**Results for films with (001) faces: band gap, electron affinity and ionisation energy**

Values of band gap, electron affinity and ionisation energy were calculated for 11 films with (001) faces using RPBE in SIESTA and are tabulated here. The calculations use geometries relaxed earlier with PBE.

| crystal | crystal structure | film | band gap (eV) | electron affinity (eV) | ionisation energy (eV) |
|---|---|---|---|---|---|
| Ag2CO3(001) | P2_1/m | 10.0 Å | 1.184 | 4.65 | 5.83 |
| MoPbO4(001) | I4_1/a | 9.2 Å | 2.663 | 4.23 | 6.89 |
| Sc2AlN3(001) | I4/mmm | 6.5 Å | 0.800 | 1.82 | 2.62 |
| CaSe(001) | rock salt | 14.9 Å | 2.437 | 2.15 | 4.59 |
| ScTaO4(001) | P2/c | 10.3 Å | 3.303 | 3.11 | 6.41 |
| HfO2(001) | P2_1/c | 10.5 Å | 4.357 | 2.53 | 6.88 |
| SrZrO3(001) | Pnma | 8.7 Å | 3.502 | 1.78 | 5.28 |
| MgTi2O5(001) | Cmcm | 5.1 Å | 2.704 | 2.89 | 5.59 |
| Ag2Te(001) | P2_1/c | 7.7 Å | 0.643 | 3.61 | 4.26 |
| HfSiO4(001) | I4_1/a | 5.3 Å | 4.456 | 2.69 | 7.14 |
| ScAlO3(001) | C2/m | 12.8 Å | 3.834 | 1.96 | 5.79 |

Crystals with a larger band gap tend to have a higher ionisation energy as well, though not without exception. The tendency does not hold for ScAlO3(001) and MoPbO4(001). Although ScAlO3(001) has a larger band gap (3.834 eV against 2.663 eV), its ionisation energy is lower (5.79 eV against 6.89 eV).